### Results for crystals of three elements, maximum atomic spin moments

Calculated here with PW91 in PySCF 2.15.1: maximum atomic spin moments of 15 crystals of three elements, one row per crystal. Relaxation of the structures was done separately, with PBE, ahead of these runs. The mean atomic mass is not a calculated result but follows directly from the formula.

```
crystal         structure  mean atomic mass (u)  max. spin moment of an atom (μB)
WMoSb2              P-3m1                 130.8                             0.616
Zr2CrB2            P4/mbm                  51.2                             1.493
MnFe2Si           Heusler                  48.7                             2.801
Fe2NiPt            P4/mmm                  91.4                             2.908
VCrO4                Cmcm                  27.8                             2.913
LiErHg2           Heusler                 143.8                             3.109
MnCo2Si           Heusler                  50.2                             3.280
CrWSb2              P-3m1                 119.8                             3.511
MnNi2Si           Heusler                  50.1                             3.648
LiNdHg2           Heusler                 138.1                             3.755
Sm3InN              Pm-3m                 116.0                             5.896
EuTiO3   cubic perovskite                  49.6                             6.878
LiGdHg2           Heusler                 141.3                             7.241
Gd3InN              Pm-3m                 120.1                             7.274
Eu3FeO              Pm-3m                 105.5                             7.286
```

Looking down the maximum atomic spin moment column, the values run from 0.616 μB for WMoSb2 to 7.286 μB for Eu3FeO. Across these crystals, mean atomic mass and maximum atomic spin moment do not follow each other in any evident way. Mean maximum atomic spin moment: 2.639 μB for the 3 crystals that contain chromium, 4.558 μB for all others.